Crystals of four elements: elastic constant C12, volume per atom and elastic constant C44

The table below gives the elastic constant C12, volume per atom and elastic constant C44 of 16 crystals of four elements, calculated with PBEsol in VASP 6.6.1.

\begin{tabular}{lrrr}
\hline
crystal & C12 (GPa) & volume per atom (Å³) & C44 (GPa) \\
\hline
LuYV2O8 (I-4) & 130 & 11.434 & 59.24 \\
CsTlICl (P4mm) & 16 & 44.285 & 0.91 \\
NaAg2IBr2 (P3m1) & 29 & 25.517 & 12.23 \\
LiIn2AgSe4 (I-4) & 35 & 26.564 & 19.52 \\
HfNbW2N4 (P3m1) & 234 & 10.435 & 83.83 \\
LiCdPtSn (F-43m) & 92 & 17.225 & 56.51 \\
Na2Zn2SeC (P4mm) & 36 & 17.488 & 12.06 \\
InCd2AgSe4 (I-42m) & 48 & 27.775 & 21.32 \\
BaSrSbCl (P4/mmm) & 30 & 35.702 & 10.10 \\
Hf2SiGeO8 (I-4) & 196 & 9.901 & 83.68 \\
CsAlC2O6 (R-3) & 28 & 13.020 & 16.99 \\
Mg4TiSiO8 (P3m1) & 76 & 10.883 & 55.80 \\
GaIn2SbP2 (P3m1) & 40 & 26.421 & 27.30 \\
BaSr3Sb2O (I4mm) & 25 & 31.079 & 21.10 \\
SrTi2SnO6 (P4/mmm) & 115 & 11.857 & 100.10 \\
MgHf2ZnO6 (R3) & 155 & 11.380 & 50.47 \\
\hline
\end{tabular}

In the table, HfNbW2N4 has the highest elastic constant C12 and CsTlICl the lowest elastic constant C12, with values of 234 GPa and 16 GPa respectively. Crystals with a higher elastic constant C44 tend, on the whole, to have a higher elastic constant C12 as well. For BaSr3Sb2O and Na2Zn2SeC the tendency is reversed. The elastic constant C44 is 21.10 GPa for BaSr3Sb2O and 12.06 GPa for Na2Zn2SeC, while the elastic constant C12 is 25 GPa and 36 GPa, so that the elastic constant C12 of BaSr3Sb2O is lower despite its higher elastic constant C44. Of the crystals in the table, 3 contain hafnium. Their mean elastic constant C12 is 195 GPa, while that of the others is 54 GPa.